Below are the elastic constant C13 and elastic constant C44 of 18 crystals of two elements. All values come from PBEsol calculations run in CP2K.

| crystal | structure | C13 (GPa) | C44 (GPa) |
|---|---|---|---|
| NiIr | P4/mmm | 250 | 212 |
| PdPt | P4/mmm | 217 | 95 |
| NbRu | P4/mmm | 206 | 56 |
| NbMo2 | CdI2 type | 194 | 126 |
| MnPt | P4/mmm | 170 | 112 |
| TaN | P-62m | 170 | 207 |
| NbAl | P4/mmm | 111 | 109 |
| PtSe | P4_2/mmc | 110 | 17 |
| RuGe2 | I4/mcm | 101 | 73 |
| PdSe | P4_2/mmc | 92 | 7 |
| GaN | wurtzite | 92 | 90 |
| AuSn | P4/mmm | 85 | 13 |
| Si3Ge | P-4m2 | 54 | 70 |
| TiAl3 | I4/mmm | 46 | 96 |
| SiSn3 | P-4m2 | 31 | 31 |
| SiGe2 | P3m1 | 29 | 47 |
| SiGe | P-3m1 | 28 | 42 |
| SiPb3 | P3m1 | 28 | 6 |

The elastic constant C13 and the elastic constant C44 tend to rise together: a higher elastic constant C13 usually goes with a higher elastic constant C44. PtSe and TiAl3 go against this tendency. The elastic constant C13 of PtSe is higher (110 GPa against 46 GPa), yet its elastic constant C44 is lower: 17 GPa against 96 GPa.